This table gives the band gap and effective hole mass for 16 crystals of three elements. The values come from calculations with MS2, done in GPAW. All structures had first been relaxed with r2SCAN.

| crystal | band gap (eV) | hole mass (mₑ) |
|---|---|---|
| RbClO3 (R3m) | 5.76 | 3.69 |
| MnHO2 (P2_1/c) | 1.48 | 3.07 |
| KClO3 (R3m) | 5.61 | 2.84 |
| VBO4 (I-4) | 3.22 | 2.52 |
| HfSnO4 (P-4m2) | 2.24 | 1.61 |
| LuTaO4 (P-4m2) | 2.26 | 1.46 |
| ScInO3 (R32) | 3.14 | 1.39 |
| ScTaO4 (P-4m2) | 2.80 | 1.25 |
| Al2TeSe4 (I4/m) | 1.76 | 0.97 |
| Rb2Pt3Se4 (Fmmm) | 1.24 | 0.80 |
| Li2HgI4 (I-4) | 2.53 | 0.77 |
| ScAlO3 (cubic perovskite) | 1.81 | 0.66 |
| Ga3AlN4 (Cm) | 2.57 | 0.51 |
| TiSiC2 (P3m1) | 1.23 | 0.42 |
| CdSnTe2 (R3m) | 0.66 | 0.39 |
| GaBP2 (P3m1) | 0.77 | 0.33 |

In most cases, a larger effective hole mass goes with a larger band gap. MnHO2 and ScTaO4 go against this tendency. The effective hole mass of MnHO2 is larger, 3.07 mₑ against 1.25 mₑ. Yet its band gap is smaller, 1.48 eV against 2.80 eV. The effective hole mass of RbClO3 is 3.69 mₑ, the largest in the table. The effective hole mass of GaBP2 is 0.33 mₑ, the smallest. Among the crystals, 9 contain oxygen. Their mean effective hole mass is 2.05 mₑ, against 0.60 mₑ for the rest.